Computed band gap and effective electron mass of crystals that contain scandium

The band gap and effective electron mass shown in the table for 9 crystals that contain scandium are not measured but computed, using revTPSS as implemented in VASP 6.6.1. The structures used here were not relaxed with the same method but had been relaxed beforehand with PBEsol.

| crystal | band gap (eV) | electron mass (mₑ) |
|---|---|---|
| YSc3AlN5 (Cm) | 0.3 | 0.25 |
| ScAlBi2O6 (P4/mmm) | 0.9 | 0.16 |
| Sc2AsN (Cm) | 1.0 | 1.35 |
| YScAl3N5 (Cm) | 1.4 | 0.41 |
| ScH2F (P4/mmm) | 2.8 | 1.01 |
| ScAl2GaN4 (Pm) | 3.0 | 0.27 |
| LaScBe2O5 (Cc) | 4.4 | 1.12 |
| ScAlO3 (R32) | 4.6 | 1.74 |
| LaScSi2O7 (C2) | 5.0 | 1.95 |

A general trend links the two properties, in that a larger band gap usually comes with a larger effective electron mass. A counterexample is provided by ScAl2GaN4, whose band gap of 3.0 eV is larger than the 1.0 eV of Sc2AsN, while its effective electron mass (0.27 mₑ) is nevertheless smaller than the 1.35 mₑ of Sc2AsN. Among the crystals in the table, 4 contain nitrogen. Their mean band gap is 1.4 eV, whereas the mean for the others is 3.5 eV.